This exercise uses calculated data for 9 hydrogen interstitials. The table gives maximum shift of a host atom and maximum gap near the Fermi level, obtained with PBEsol in GPAW.

| crystal | crystal structure | defect | max. shift of a host atom (Å) | max. gap near the Fermi level (eV) |
|---|---|---|---|---|
| AlP | zinc blende | H interstitial, cell of 55 atoms | 0.665 | 1.401 |
| ZnCdTe2 | P3m1 | H interstitial, cell of 37 atoms | 0.564 | 0.750 |
| Al5GaAs6 | Pmm2 | H interstitial, cell of 25 atoms | 0.521 | 1.329 |
| RbH | I4/mmm | H interstitial, −2% biaxial strain in the (001) plane, cell of 33 atoms | 0.444 | 1.727 |
| NaInSe2 | R-3m | H interstitial, cell of 29 atoms | 0.356 | 0.992 |
| Al4Bi2O9 | Pbam | H interstitial, cell of 31 atoms | 0.275 | 2.279 |
| SrTiO3 | cubic perovskite | H interstitial, cell of 41 atoms | 0.176 | 1.048 |
| Si2GeN4 | Cc | H interstitial, cell of 29 atoms | 0.127 | 3.080 |
| SiC | wurtzite | H interstitial, cell of 49 atoms | 0.029 | 1.242 |

Sorting by the maximum gap near the Fermi level does not put the maximum shift of a host atom in any clear order. The two quantities appear unrelated here.